Electron affinity and minimum direct gap of films with (100) faces

This table collects calculated values for 11 films with (100) faces. The properties shown are electron affinity and minimum direct gap, and every value comes from PBE calculations in VASP. Before these calculations, the crystal structures had been relaxed with PBEsol.

```
crystal,crystal structure,film,electron affinity (eV),minimum direct gap (eV)
Si2GeC(100),Pmn2_1,10.1 Å,4.55,0.71
PbS2(100),I4/mcm,12.1 Å,4.28,0.82
SiGeO4(100),Pmn2_1,8.3 Å,5.68,1.17
LaNbSi2O8(100),I-4m2,3.4 Å,5.28,1.40
SrCaO4(100),I422,12.1 Å,1.35,2.40
CuAgS(100),Cmcm,3.9 Å,2.96,2.47
Li2ScInO4(100),I-4m2,4.2 Å,2.83,2.73
BaBiBrO2(100),I4mm,4.1 Å,2.72,2.77
AlH3(100),Pnnm,8.1 Å,2.90,3.03
Cs3I2Br(100),Cmmm,15.7 Å,1.37,3.40
ZrO2(100),P4_2/nmc,10.8 Å,2.27,3.51
```

Among these crystals, the minimum direct gap is largest for ZrO2(100), where it reaches 3.51 eV. It is smallest for Si2GeC(100), at 0.71 eV. Comparing any two crystals in the table, the one with the larger electron affinity will usually have the smaller minimum direct gap. This is a general pattern rather than a rule without exceptions. One exception is given by AlH3(100) and SrCaO4(100), with values of electron affinity of 2.90 eV and 1.35 eV and values of minimum direct gap of 3.03 eV and 2.40 eV. Here the crystal with the larger electron affinity, AlH3(100), has the larger minimum direct gap.